The Young's modulus, mean nearest-neighbour distance and maximum zone-centre phonon frequency without LO shift reported here for 15 crystals of four elements are calculated values. I obtained them with MACE-MPA-0, as implemented in MACE 0.3.16, and list them in the table.

```json
[
  {"crystal": "Mg3HgTe2S2 (P3m1)", "Young's modulus (GPa)": 38.90, "mean nearest-neighbour distance (Å)": 2.606, "max. phonon at Γ, no LO shift (cm⁻¹)": 347.49},
  {"crystal": "SrIn2SbP (P6_3mc)", "Young's modulus (GPa)": 50.33, "mean nearest-neighbour distance (Å)": 2.864, "max. phonon at Γ, no LO shift (cm⁻¹)": 201.25},
  {"crystal": "KZn4BiO3 (P-6m2)", "Young's modulus (GPa)": 52.46, "mean nearest-neighbour distance (Å)": 2.168, "max. phonon at Γ, no LO shift (cm⁻¹)": 539.10},
  {"crystal": "In4SbAsP2 (R3m)", "Young's modulus (GPa)": 54.55, "mean nearest-neighbour distance (Å)": 2.627, "max. phonon at Γ, no LO shift (cm⁻¹)": 303.71},
  {"crystal": "GaTlAsP (Pmm2)", "Young's modulus (GPa)": 55.86, "mean nearest-neighbour distance (Å)": 2.490, "max. phonon at Γ, no LO shift (cm⁻¹)": 283.95},
  {"crystal": "Ga3In3Sb2As4 (Pm)", "Young's modulus (GPa)": 56.75, "mean nearest-neighbour distance (Å)": 2.581, "max. phonon at Γ, no LO shift (cm⁻¹)": 231.50},
  {"crystal": "NaSn2BiO6 (C2/m)", "Young's modulus (GPa)": 69.40, "mean nearest-neighbour distance (Å)": 2.074, "max. phonon at Γ, no LO shift (cm⁻¹)": 688.66},
  {"crystal": "AlGa4InAs6 (P3m1)", "Young's modulus (GPa)": 74.42, "mean nearest-neighbour distance (Å)": 2.503, "max. phonon at Γ, no LO shift (cm⁻¹)": 335.30},
  {"crystal": "ZnSnAsP (I2_12_12_1)", "Young's modulus (GPa)": 75.30, "mean nearest-neighbour distance (Å)": 2.469, "max. phonon at Γ, no LO shift (cm⁻¹)": 310.02},
  {"crystal": "La2AlGa3Ni2 (Cmmm)", "Young's modulus (GPa)": 103.61, "mean nearest-neighbour distance (Å)": 2.640, "max. phonon at Γ, no LO shift (cm⁻¹)": 299.57},
  {"crystal": "ZrHfPtP (P2_1/m)", "Young's modulus (GPa)": 168.98, "mean nearest-neighbour distance (Å)": 2.603, "max. phonon at Γ, no LO shift (cm⁻¹)": 282.09},
  {"crystal": "CaZrB4C4 (P4/m)", "Young's modulus (GPa)": 269.47, "mean nearest-neighbour distance (Å)": 1.735, "max. phonon at Γ, no LO shift (cm⁻¹)": 1340.31},
  {"crystal": "CrWSi2Ge2 (Amm2)", "Young's modulus (GPa)": 305.41, "mean nearest-neighbour distance (Å)": 2.585, "max. phonon at Γ, no LO shift (cm⁻¹)": 324.88},
  {"crystal": "TiSi2SnO8 (Pmmm)", "Young's modulus (GPa)": 307.40, "mean nearest-neighbour distance (Å)": 1.857, "max. phonon at Γ, no LO shift (cm⁻¹)": 865.90},
  {"crystal": "TiVMo2N4 (P3m1)", "Young's modulus (GPa)": 453.69, "mean nearest-neighbour distance (Å)": 2.130, "max. phonon at Γ, no LO shift (cm⁻¹)": 588.32}
]
```

Of the crystals in the table, CaZrB4C4 has the highest maximum zone-centre phonon frequency without LO shift, 1340.31 cm⁻¹, and SrIn2SbP has the lowest, 201.25 cm⁻¹. On the whole, the maximum zone-centre phonon frequency without LO shift falls as the mean nearest-neighbour distance rises: where the mean nearest-neighbour distance is larger, the maximum zone-centre phonon frequency without LO shift is mostly lower. This does not hold for Mg3HgTe2S2 and GaTlAsP. Although Mg3HgTe2S2 has the larger mean nearest-neighbour distance (2.606 Å against 2.490 Å), its maximum zone-centre phonon frequency without LO shift (347.49 cm⁻¹) is higher than that of GaTlAsP (283.95 cm⁻¹). Of the crystals in the table, 3 contain oxygen. Their maximum zone-centre phonon frequency without LO shift averages 697.89 cm⁻¹, against 404.03 cm⁻¹ for all others.